## Minimum direct gap, effective hole mass and Young's modulus for a set of crystals of space group I4_1/amd

Here are 18 crystals of space group I4_1/amd with their minimum direct gap, effective hole mass and Young's modulus. None of these numbers were measured. They come from PBEsol calculations run in VASP.

```
crystal  minimum direct gap (eV)  hole mass (mₑ)  Young's modulus (GPa)
AuCl                       1.435           0.360                      9
HfZnN2                     1.689           0.559                    255
BaCu2O2                    1.293           0.846                     60
HfSiS4                     1.812           0.944                    119
LuVS4                      0.651           0.999                     62
LiInO2                     2.557           1.020                    143
ScSbO4                     2.133           1.665                     99
BaLi4N2                    1.050           1.986                     56
ZrCO4                      4.468           2.168                    288
GeO2                       2.905           2.303                    230
HfSiO4                     5.694           2.322                    288
ScNO4                      3.359           2.396                    163
LuAsO4                     3.665           2.622                    168
BaLi4P2                    1.301           2.687                     26
SnO2                       1.864           3.342                    135
InPO4                      3.103           3.809                    164
CaCrO4                     2.227           4.758                     78
YTaO4                      4.364           4.849                    116
```

The 3 crystals that contain barium have a mean Young's modulus of 47 GPa. The others average 154 GPa. The Young's modulus and the minimum direct gap tend to rise together. Where the Young's modulus is higher, the minimum direct gap is usually larger too. HfZnN2 and YTaO4 go against the trend. The Young's modulus is 255 GPa for HfZnN2 and 116 GPa for YTaO4. But the minimum direct gap is 1.689 eV for HfZnN2 and 4.364 eV for YTaO4, so it is smaller for HfZnN2. LuVS4 and AuCl also go against the trend. LuVS4 has the higher Young's modulus, 62 GPa against 9 GPa. Yet its minimum direct gap is smaller, at 0.651 eV against 1.435 eV.